We calculated Poisson's ratio, Young's modulus, Debye temperature and bulk modulus for 17 crystals that contain mercury. The method was Stillinger-Weber and the program was LAMMPS. The results are collected in the table below.

```
crystal          structure  Poisson's ratio  Young's modulus (GPa)  elastic Debye temperature (K)  bulk modulus (GPa)
ZnCd2HgS4               Pc             0.29                  83.22                            282                65.8
Cd3HgTeS3               Cm             0.28                  77.23                            250                56.7
CdHg2S3               Imm2             0.31                  76.64                            237                65.9
ZnHgSeS               Pmm2             0.33                  71.55                            235                69.5
Zn2CdHg5Se4S4         Amm2             0.32                  68.07                            219                64.4
Zn2CdHgTe2Se2           Pc             0.31                  61.18                            210                53.8
ZnCd4HgTe3Se3           Cm             0.30                  61.15                            209                50.7
Zn2HgTe2S             P3m1             0.35                  60.91                            210                67.5
Hg4TeS3              P-43m             0.35                  55.84                            181                60.5
Cd4Hg2Te4SeS            C2             0.31                  53.88                            188                46.9
ZnHg3TeSe2S           Amm2             0.34                  53.77                            181                57.5
Cd4HgTe4Se             R3m             0.30                  52.67                            186                44.6
Zn2Hg3Te5             Imm2             0.34                  45.17                            162                47.1
ZnHg3Te4                Cm             0.34                  42.57                            152                45.0
Hg7Te5SeS               Cm             0.35                  42.31                            147                46.3
Hg8Te6SeS             Amm2             0.35                  42.19                            147                45.9
HgTe           zinc blende             0.35                  38.86                            138                42.3
```

For most crystals here, the Young's modulus and the Debye temperature change in the same direction. A higher Young's modulus usually comes with a higher Debye temperature. Not every pair fits. Compare Hg4TeS3 (Young's modulus 55.84 GPa, Debye temperature 181 K) with Cd4HgTe4Se (Young's modulus 52.67 GPa, Debye temperature 186 K). The Young's modulus is higher for Hg4TeS3, and yet the Debye temperature is lower. Of the crystals in the table, 13 contain tellurium. These have a mean Debye temperature of 182 K. The other crystals have a mean of 243 K.